The table lists the density and volume per atom of 7 crystals of space group P4/mmm, as calculated with r2SCAN in VASP 6.6.1. The mean atomic mass column follows directly from the formula, not from the calculations.

```
crystal	mean atomic mass (u)	density (g/cm³)	volume per atom (Å³)
Cs2SnPbBr6	107.1	4.4	40.811
Ge2TeSe	88.0	6.0	24.488
NaInO	51.3	5.2	16.428
CsScNb2O7	43.2	4.8	15.026
Ba2SrZr3O9	52.0	5.9	14.686
Sr2ScTaO6	49.7	6.2	13.374
La3Ti2AlO9	45.6	6.4	11.767
```

The highest density in the table is found for La3Ti2AlO9 (6.4 g/cm³), the lowest for Cs2SnPbBr6 (4.4 g/cm³). Crystals with a larger volume per atom tend to have a lower density. An exception is Ge2TeSe: its volume per atom is larger than that of CsScNb2O7 (24.488 Å³ against 15.026 Å³), yet its density is higher (6.0 g/cm³ against 4.8 g/cm³). Although more volume per atom is found for Ge2TeSe than for CsScNb2O7, the density of Ge2TeSe is higher. The mean atomic mass accounts for this, at 88.0 u for Ge2TeSe and 43.2 u for CsScNb2O7.